# Computed density of states near the Fermi level, change in volume per atom, distance to the site's neighbours and substitution energy for a set of germanium-doped crystals

For 6 germanium-doped crystals, the density of states near the Fermi level, change in volume per atom, distance to the site's neighbours and substitution energy were calculated with HSE06, using the unnamed code. The table collects the results.

```
crystal	crystal structure	defect	DOS within 0.4 eV of the Fermi level (states/eV per atom)	change in volume (%)	mean distance to neighbours (Å)	substitution energy (eV)
CoSi2	fluorite	Ge-doped, cell of 24 atoms	0.157	3.7	2.515	2.08
AlAs	NiAs type	Ge-doped, cell of 48 atoms	0.166	0.5	2.659	1.34
AlPt	P2_13	Ge-doped, cell of 32 atoms	0.084	0.3	2.611	1.53
AlGa8Ni6	R-3	Ge-doped, cell of 30 atoms	0.216	-0.1	2.392	0.38
Nb2GaC	P6_3/mmc	Ge-doped, cell of 32 atoms	0.319	-0.2	2.965	0.12
LaGa2PtIr	Cmme	Ge-doped, cell of 30 atoms	0.423	-0.2	2.465	-0.21
```

Crystals with a higher substitution energy mostly have a lower density of states near the Fermi level. The tendency does not hold for Ge-doped CoSi2 and Ge-doped AlPt. The substitution energy of Ge-doped CoSi2 is higher (2.08 eV against 1.53 eV), but its density of states near the Fermi level is higher (0.157 states/eV per atom against 0.084 states/eV per atom). Averaged over the 3 crystals that contain gallium, the density of states near the Fermi level is 0.319 states/eV per atom. For the remaining crystals it is 0.136 states/eV per atom. Of all entries, Ge-doped LaGa2PtIr shows the highest density of states near the Fermi level and Ge-doped AlPt the lowest density of states near the Fermi level. Defect energies here are for neutral defects, with atoms exchanged against the pure elements.